Computed values for crystals of space group P2/m: Poisson's ratio and minimum optical phonon frequency

Calculated with PET-OMat-S in UPET 0.3.1, the Poisson's ratio and minimum optical phonon frequency of 7 crystals of space group P2/m are set out below.

```
crystal    Poisson's ratio  min. optical phonon at Γ (cm⁻¹)
AlCu2Ag               0.37                               40
Zr4Si3Ge              0.37                             -109
Zr6HfRuN8             0.27                               64
Ta3IrO8               0.35                               63
Al5Co                 0.31                               99
Ti4Si3Ge              0.31                               81
Hf4Si3Ge              0.35                              -78
```

There is a general tendency for a higher minimum optical phonon frequency to be accompanied by a lower Poisson's ratio. Compare Al5Co with Zr6HfRuN8: the minimum optical phonon frequency is 99 cm⁻¹ for Al5Co and 64 cm⁻¹ for Zr6HfRuN8, so higher for Al5Co, whereas the Poisson's ratio of Al5Co, 0.31, is higher than that of Zr6HfRuN8, 0.27. With minimum optical phonon frequencies of 64 cm⁻¹ and 63 cm⁻¹, Zr6HfRuN8 and Ta3IrO8 are hardly distinguishable by minimum optical phonon frequency, yet the Poisson's ratio is 0.27 for the one and 0.35 for the other. Frequencies listed as negative in the table are imaginary. Where they occur, the structure is not stable in the form given.